The table below collects the calculated volume per atom and lattice parameter b of 10 crystals of space group Ama2 that contain arsenic, obtained with PBEsol in VASP.

\begin{tabular}{lrr}
\hline
crystal & volume per atom (Å³) & b (Å) \\
\hline
CuAg2AsSe4 & 23.2 & 8.188 \\
ZnSnAs2 & 25.1 & 8.270 \\
MgGa2SiAs4 & 23.2 & 8.034 \\
Ga4As2PN & 18.6 & 7.540 \\
Zn2SnPbSb2As2 & 28.6 & 8.632 \\
MgGeSbAs & 27.9 & 8.643 \\
ZnBePb2As4 & 24.6 & 8.187 \\
Cd2SiSnAs4 & 25.9 & 8.452 \\
Zn2SiSnAs4 & 23.3 & 8.067 \\
In2AsP & 26.8 & 8.466 \\
\hline
\end{tabular}

Across the table, the volume per atom is largest for Zn2SnPbSb2As2 (28.6 Å³) and smallest for Ga4As2PN (18.6 Å³). Where the lattice parameter b is larger, the volume per atom is usually larger too. An exception appears with CuAg2AsSe4 and Zn2SiSnAs4. Although CuAg2AsSe4 has the larger lattice parameter b (8.188 Å against 8.067 Å), its volume per atom of 23.2 Å³ is smaller than the 23.3 Å³ of Zn2SiSnAs4.